Table of defect formation energy, maximum shift of a host atom, outward shift of the neighbours and gap between filled and empty levels for point defects in crystals that contain selenium

The table below lists defect formation energy, maximum shift of a host atom, outward shift of the neighbours and gap between filled and empty levels for 14 point defects in crystals that contain selenium, calculated with PBE+D3(BJ) in the unnamed plane-wave code.

\begin{tabular}{lrrrrrr}
\hline
crystal & crystal structure & defect & defect formation energy (eV) & max. shift of a host atom (Å) & mean outward shift of neighbours (Å) & gap between filled and empty levels (eV) \\
\hline
Mo4TeSe4S3 & Cm & S-on-Se antisite (site 3 of 4), cell of 24 atoms & -0.5 & 0.022 & -0.02 & 0.607 \\
Ga3InSe4 & P3m1 & Se vacancy (site 4 of 4), cell of 31 atoms & 1.9 & 0.276 & -0.27 & 0.471 \\
ZrHf3Se3S5 & Cm & Zr-on-Hf antisite (next to 5 S and 1 Se), cell of 24 atoms & 0.0 & 0.019 & 0.01 & 0.378 \\
Bi2Sb4Te7Se2 & Cm & Te vacancy (site 2 of 7), cell of 29 atoms & 1.6 & 0.487 & -0.16 & 0.318 \\
PtSnSe2S2 & Pm & Sn-on-Pt antisite, cell of 24 atoms & 0.0 & 0.180 & 0.17 & 0.280 \\
Ga2In2Se3S & P3m1 & Se-on-S antisite, +1\% biaxial strain in the (0001) plane, cell of 32 atoms & 0.1 & 0.047 & 0.05 & 0.252 \\
Ga4TeSe3 & P3m1 & Se vacancy (site 3 of 3), cell of 31 atoms & 3.1 & 0.194 & -0.19 & 0.226 \\
Ga2In2TeSe3 & R3m & Te-on-Se antisite (site 3 of 3), cell of 32 atoms & 0.4 & 0.075 & 0.07 & 0.091 \\
Ga3InTe2Se2 & P3m1 & In-on-Ga antisite (next to 1 Ga and 3 Te), cell of 32 atoms & 0.3 & 0.192 & 0.12 & 0.072 \\
ZrSe2 & CdI2 type & Zr vacancy, cell of 23 atoms & 6.7 & 0.539 & 0.02 & 0.000 \\
Mo4TeSe7 & P3m1 & Te-on-Mo antisite (site 4 of 4), cell of 48 atoms & 5.1 & 0.394 & 0.19 & 0.000 \\
W4Se5S3 & Cm & S-on-W antisite (site 4 of 4), cell of 24 atoms & 5.0 & 0.139 & 0.03 & 0.000 \\
Bi3Te2Se & P3m1 & Bi-on-Se antisite (3-fold site), cell of 36 atoms & 0.9 & 0.137 & 0.03 & 0.000 \\
TiSn2Se6 & P-3m1 & Sn-on-Ti antisite, cell of 36 atoms & 2.2 & 0.133 & 0.13 & 0.000 \\
\hline
\end{tabular}

Broadly, a higher defect formation energy comes with a smaller gap between filled and empty levels in this table, although the pattern is not strict. The Se vacancy in Ga3InSe4 and the Se-on-S antisite in Ga2In2Se3S go against this tendency. The Se vacancy in Ga3InSe4 has the higher defect formation energy (1.9 eV against 0.1 eV), yet its gap between filled and empty levels is larger (0.471 eV against 0.252 eV). For the defect energies, the defects are neutral and the pure elements serve as the source and sink of atoms.